# Barium vacancies, maximum shift of a host atom, density of states near the Fermi level and defect formation energy

This table holds calculated maximum shift of a host atom, density of states near the Fermi level and defect formation energy for 6 barium vacancies. The method was r2SCAN, and the program was the unnamed code.

| crystal | crystal structure | defect | max. shift of a host atom (Å) | DOS within 0.4 eV of the Fermi level (states/eV per atom) | defect formation energy (eV) |
|---|---|---|---|---|---|
| RbKBa6 | P-6m2 | Ba vacancy (site 2 of 2), cell of 23 atoms | 0.2 | 1.581 | 0.793 |
| BaSr3 | Fm-3m | Ba vacancy, cell of 31 atoms | 0.2 | 1.405 | 0.901 |
| Ba2Sr7 | P-3m1 | Ba vacancy, cell of 35 atoms | 0.2 | 1.446 | 0.931 |
| BaSi2 | CdI2 type | Ba vacancy, cell of 26 atoms | 0.1 | 0.353 | 2.605 |
| BaPtP | P2_13 | Ba vacancy, cell of 23 atoms | 0.2 | 0.368 | 2.887 |
| Ba2ZrNbO6 | P4/mmm | Ba vacancy, cell of 29 atoms | 0.1 | 0.085 | 3.023 |

Crystals with a higher defect formation energy mostly have a lower density of states near the Fermi level. An exception is the Ba vacancy in Ba2Sr7. Its defect formation energy, 0.931 eV, is higher than that of the Ba vacancy in BaSr3, 0.901 eV, but its density of states near the Fermi level, 1.446 states/eV per atom, is higher than the 1.405 states/eV per atom of the Ba vacancy in BaSr3. The density of states near the Fermi level is highest for the Ba vacancy in RbKBa6 and lowest for the Ba vacancy in Ba2ZrNbO6. The defects carry no charge, and their energies assume exchange of atoms with the pure elements.